Listed below are the minimum direct gap and effective hole mass of 11 single layers, each of them calculated at the SCAN level with VASP. The geometries were not relaxed anew here, but taken from an earlier relaxation with r2SCAN+D3(BJ).

| crystal | minimum direct gap (eV) | hole mass (mₑ) |
|---|---|---|
| Sn4Se7S | 1.17 | 0.4 |
| BiSb3Te2Se4 | 1.14 | 0.7 |
| CdMoTeO6 | 3.62 | 3.7 |
| HfPt2S6 | 1.89 | 2.3 |
| HgPbTe2 | 0.44 | 0.1 |
| ZrHf2TiBr4N4 | 1.76 | 0.4 |
| GeSn2Se6 | 0.62 | 0.4 |
| Bi2Sb2Te5S | 1.05 | 0.4 |
| ZnCdBr2Cl2 | 4.24 | 0.9 |
| W2MoS6 | 1.80 | 0.5 |
| WS2 | 1.93 | 0.4 |

As a rough tendency, rather than a strict rule, the effective hole mass is larger for those crystals whose minimum direct gap is larger. The comparison between WS2 and BiSb3Te2Se4 does not fit this picture. The minimum direct gap of WS2 is 1.93 eV, larger than the 1.14 eV of BiSb3Te2Se4, but the effective hole mass of WS2 is smaller, at 0.4 mₑ compared with 0.7 mₑ. Within this set, ZnCdBr2Cl2 has the largest minimum direct gap, at 4.24 eV, whereas HgPbTe2 has the smallest minimum direct gap, at 0.44 eV.